### Density of states near the Fermi level and work function of films with (11-20) faces

We calculated the density of states near the Fermi level and work function of 9 films with (11-20) faces with PBEsol. The runs were done in VASP 6.6.1. The table shows the results. The crystal structures were relaxed beforehand with a different method, PBE.

| crystal | crystal structure | film | DOS within 0.2 eV of the Fermi level (states/eV per atom) | work function (eV) |
|---|---|---|---|---|
| Be(11-20) | hcp | 6.8 Å | 0.12 | 4.076 |
| Li2Ag(11-20) | R3m | 5.9 Å | 0.34 | 3.050 |
| In2SbP(11-20) | R-3m | 8.0 Å | 0.42 | 4.165 |
| SnGeSiC(11-20) | R3m | 5.7 Å | 0.47 | 4.837 |
| Ca3Mg2Al5Si5(11-20) | – | 10 Å, Mg at the surface | 0.49 | 4.505 |
| SnBi(11-20) | – | 9 Å, Sn at the surface | 0.64 | 4.232 |
| TaVC2(11-20) | R-3m | 7.7 Å | 0.65 | 4.149 |
| PtTeSe(11-20) | P3m1 | 7.9 Å | 0.68 | 4.995 |
| FeSb(11-20) | NiAs type | 8.0 Å | 1.36 | 4.545 |

Crystals with a higher density of states near the Fermi level mostly have a larger work function. One exception is TaVC2(11-20). It has a higher density of states near the Fermi level than SnGeSiC(11-20) (0.65 states/eV per atom against 0.47 states/eV per atom), but a smaller work function (4.149 eV against 4.837 eV).